Table of minimum direct gaps: crystals of three elements

This table covers 10 crystals of three elements. Their minimum direct gaps come from SCAN calculations run in VASP. All calculations use structures previously relaxed with PBE. No calculation enters the mean atomic mass, which the formula alone fixes.

| crystal | structure | mean atomic mass (u) | minimum direct gap (eV) |
|---|---|---|---|
| AlH3O3 | P2_12_12_1 | 11.14 | 6.41 |
| ZrHfO4 | Pc | 55.62 | 4.30 |
| LuGa3O6 | R3 | 48.01 | 3.39 |
| ScAlO3 | I4/mcm | 23.99 | 3.22 |
| Hf3TiO8 | Pmm2 | 59.28 | 3.11 |
| YNbO4 | P-4m2 | 40.97 | 2.45 |
| NbVO5 | Cm | 31.98 | 2.28 |
| TlGeI3 | P2_1/m | 131.54 | 2.23 |
| InAlSb2 | R3m | 96.33 | 0.32 |
| GaAlSb2 | R3m | 85.06 | 0.21 |

In most pairs, the crystal with the higher mean atomic mass has the smaller minimum direct gap. The tendency fails for ZrHfO4 and NbVO5. Although ZrHfO4 has the higher mean atomic mass, 55.62 u against 31.98 u, its minimum direct gap of 4.30 eV is larger than the 2.28 eV of NbVO5. Of the crystals listed, 7 contain oxygen. Their mean minimum direct gap is 3.59 eV, while that of the others is 0.92 eV.